## Calculated volume per atom and shear modulus for crystals of space group P-3m1

The volume per atom and shear modulus in this table come from PET-MAD-S 1.6 calculations in UPET 0.3.1 and cover 15 crystals of space group P-3m1.

| crystal | volume per atom (Å³) | shear modulus (GPa) |
|---|---|---|
| Ba2Ag2BiAs | 30.58 | 26.3 |
| HfNbP2 | 17.11 | 82.8 |
| MgPb2S3 | 23.59 | 32.1 |
| Cu9Au2Pt | 12.88 | 59.4 |
| Li2LaYCu4P4 | 15.56 | 50.3 |
| GaInAg2O4 | 13.33 | 33.1 |
| La2YCd3 | 28.70 | 17.2 |
| SrMg2N2 | 14.41 | 74.5 |
| KTlBr2 | 36.97 | 7.1 |
| ZrTaWC3 | 11.40 | 153.0 |
| SiC5 | 7.16 | 312.9 |
| TiAl5 | 16.18 | 23.2 |
| CdAg2Au | 18.15 | 23.2 |
| Zr3CN2 | 12.48 | 148.3 |
| Si2Sn | 24.79 | 36.2 |

The highest shear modulus in the table belongs to SiC5 (312.9 GPa), the lowest to KTlBr2 (7.1 GPa). On the whole, shear modulus falls as volume per atom rises in this table, with some exceptions.

One exception is HfNbP2: its volume per atom is larger than that of GaInAg2O4 (17.11 Å³ against 13.33 Å³), yet its shear modulus is higher (82.8 GPa against 33.1 GPa). Si2Sn and TiAl5 likewise do not fit. Of the two, Si2Sn has the larger volume per atom, 24.79 Å³ as opposed to 16.18 Å³, yet I get a shear modulus of 36.2 GPa for Si2Sn, which is higher than the 23.2 GPa of TiAl5. Averaged over the 3 crystals that contain carbon, the shear modulus is 204.7 GPa, against 38.8 GPa for the rest.